Data set: density, formation energy and mean nearest-neighbour distance of crystals that contain silicon

For 11 crystals that contain silicon, we report the density, formation energy and mean nearest-neighbour distance as obtained from calculations with PBEsol, run in GPAW. The mean atomic mass in the table is not a result of the calculations but follows directly from the chemical formula.

```json
[
  {"crystal": "ZnHgSi2B4C2", "structure": "Pm", "density (g/cm³)": 5.01, "formation energy (eV/atom)": 0.430, "mean nearest-neighbour distance (Å)": 1.8657, "mean atomic mass (u)": 39},
  {"crystal": "HfSi4C5", "structure": "I-4m2", "density (g/cm³)": 5.10, "formation energy (eV/atom)": -0.098, "mean nearest-neighbour distance (Å)": 1.9276, "mean atomic mass (u)": 35},
  {"crystal": "CoSi", "structure": "P6_3/mmc", "density (g/cm³)": 4.97, "formation energy (eV/atom)": 0.075, "mean nearest-neighbour distance (Å)": 2.2277, "mean atomic mass (u)": 44},
  {"crystal": "Ni2RuSi6", "structure": "P-3m1", "density (g/cm³)": 5.23, "formation energy (eV/atom)": -0.424, "mean nearest-neighbour distance (Å)": 2.3500, "mean atomic mass (u)": 43},
  {"crystal": "SiGe", "structure": "C2/c", "density (g/cm³)": 3.90, "formation energy (eV/atom)": 0.013, "mean nearest-neighbour distance (Å)": 2.3814, "mean atomic mass (u)": 50},
  {"crystal": "Si6Ge5Sn", "structure": "P3m1", "density (g/cm³)": 4.04, "formation energy (eV/atom)": 0.053, "mean nearest-neighbour distance (Å)": 2.4139, "mean atomic mass (u)": 54},
  {"crystal": "TaIrSi", "structure": "Pnma", "density (g/cm³)": 15.23, "formation energy (eV/atom)": -0.845, "mean nearest-neighbour distance (Å)": 2.4788, "mean atomic mass (u)": 134},
  {"crystal": "Ca2Si2As3Br3", "structure": "Cm", "density (g/cm³)": 3.71, "formation energy (eV/atom)": -0.693, "mean nearest-neighbour distance (Å)": 2.5511, "mean atomic mass (u)": 60},
  {"crystal": "TaW3Si8", "structure": "Cmmm", "density (g/cm³)": 9.70, "formation energy (eV/atom)": -0.452, "mean nearest-neighbour distance (Å)": 2.6182, "mean atomic mass (u)": 80},
  {"crystal": "Hf2TaSi2Ge4", "structure": "C222", "density (g/cm³)": 10.04, "formation energy (eV/atom)": -0.510, "mean nearest-neighbour distance (Å)": 2.6561, "mean atomic mass (u)": 98},
  {"crystal": "NaSiPb", "structure": "P6_3/mmc", "density (g/cm³)": 6.26, "formation energy (eV/atom)": 0.140, "mean nearest-neighbour distance (Å)": 2.9778, "mean atomic mass (u)": 86}
]
```

- In general, the mean nearest-neighbour distance follows the mean atomic mass: where the mean atomic mass is higher, the mean nearest-neighbour distance is usually larger too.
- One departure from this trend is TaIrSi: its mean atomic mass of 134 u is higher than that of TaW3Si8 (80 u), yet its mean nearest-neighbour distance, 2.4788 Å, is smaller than the 2.6182 Å of TaW3Si8.
- The mean nearest-neighbour distance is largest for NaSiPb, with 2.9778 Å, and smallest for ZnHgSi2B4C2, with 1.8657 Å.